# Results for crystals of two elements: volume per atom, formation energy and density

The table lists the volume per atom, formation energy and density of 18 crystals of two elements, calculated with rVV10 in Quantum ESPRESSO 7.5.

```
crystal,volume per atom (Å³),formation energy (eV/atom),density (g/cm³)
Al2Cu (CdI2 type),14.8,-0.099,4.4
InN (wurtzite),16.4,0.022,6.5
PbP (C2/m),27.8,0.105,7.1
ZnSe (wurtzite),23.9,-0.681,5.0
BAs (Fmm2),19.5,0.406,3.7
MgCl2 (CdI2 type),22.3,-2.097,2.4
SiC (P6_3mc),10.7,-0.257,3.1
PdS2 (Pbca),19.7,-0.381,4.8
Sb3As (Cm),30.8,0.053,5.9
SiC (rock salt),8.5,0.605,3.9
WS2 (R3m),18.5,-0.903,7.4
AlRh (CsCl type),13.8,-1.040,7.8
BP (P-6m2),16.7,-0.071,2.1
AsP3 (Cm),21.3,0.036,3.3
GeP (C2/m),22.0,-0.014,3.9
Zr3Al (Pm-3n),21.5,-0.233,5.8
AlW3 (Pm-3n),15.8,-0.050,15.2
SnS (Pnma),25.7,-0.604,4.9
```

In this set, the formation energy does not follow the density in any clear way. The 3 crystals that contain arsenic have a mean formation energy of 0.165 eV/atom, the others one of -0.380 eV/atom.